Point defects in crystals that contain oxygen, with calculated gap between filled and empty levels, outward shift of the neighbours and maximum shift of a host atom

The table below lists the gap between filled and empty levels, outward shift of the neighbours and maximum shift of a host atom of 8 point defects in crystals that contain oxygen, all calculated with PBEsol in VASP.

| crystal | crystal structure | defect | gap between filled and empty levels (eV) | mean outward shift of neighbours (Å) | max. shift of a host atom (Å) |
|---|---|---|---|---|---|
| Mg2ZnO3 | Pmmm | Mg-on-Zn antisite, cell of 48 atoms | 2.526 | 0.0 | 0.0 |
| LaCuO2 | R-3m | O vacancy, cell of 31 atoms | 1.303 | -0.2 | 0.2 |
| MgZn2O3 | I-4m2 | Zn vacancy, cell of 29 atoms | 0.000 | 0.2 | 0.3 |
| MgZnO2 | Cm | O vacancy (site 2 of 6), cell of 35 atoms | 1.612 | 0.0 | 0.3 |
| GaIn3O6 | R3 | In vacancy (site 2 of 3), cell of 39 atoms | 0.034 | 0.2 | 0.3 |
| LaAlO3 | R-3c | La-on-Al antisite, cell of 40 atoms | 4.286 | 0.3 | 0.4 |
| MgZn2Cd3O6 | P3m1 | O vacancy (site 4 of 6), cell of 35 atoms | 0.000 | -0.1 | 0.5 |
| Ta3VO10 | P-4 | Ta vacancy (4-fold site), cell of 27 atoms | 0.151 | -0.3 | 1.0 |

Of all entries, the La-on-Al antisite in LaAlO3 shows the largest outward shift of the neighbours (0.3 Å). At the other end stands the Ta vacancy in Ta3VO10, with -0.3 Å. Comparing the outward shift of the neighbours with the gap between filled and empty levels across the table reveals no consistent pattern.